For 16 crystals that contain oxygen, the density of states near the Fermi level and maximum atomic spin moment were calculated with PBE, using SIESTA 5.4.2. The results are given in the table below. Structural relaxation was done in advance with PBEsol, and these calculations start from the relaxed structures.

```
crystal    structure  DOS within 0.2 eV of the Fermi level (states/eV per atom)  max. spin moment of an atom (μB)
BaMnWSiO6      F-43m                                                        0.4                             3.873
AlFeBi2O6      Fm-3m                                                        0.5                             3.569
Ba2VFeO6        Pmm2                                                        0.3                             3.311
LaTi2RuO6         Cm                                                        0.2                             2.635
CdCo4O5           Cm                                                        0.9                             2.377
Sr2RuPbO6     P4/mmm                                                        0.3                             1.663
La2VPtO6      P4/mmm                                                        0.4                             1.551
La2CdMoO6        R-3                                                        0.4                             1.405
Cd2MoSiO6      Fm-3m                                                        0.3                             1.259
TiBO3           R-3c                                                        0.6                             0.924
CaVPbO4         I4mm                                                        0.3                             0.849
Li2AlNiO4       C2/m                                                        0.2                             0.774
SrCaVO4         I4mm                                                        0.3                             0.767
Al2RuBiO6         R3                                                        0.4                             0.727
LaRu2SbO6        R32                                                        0.5                             0.717
RuWO5           I4mm                                                        0.7                             0.028
```

There is no clear connection between the maximum atomic spin moment and the density of states near the Fermi level of these crystals.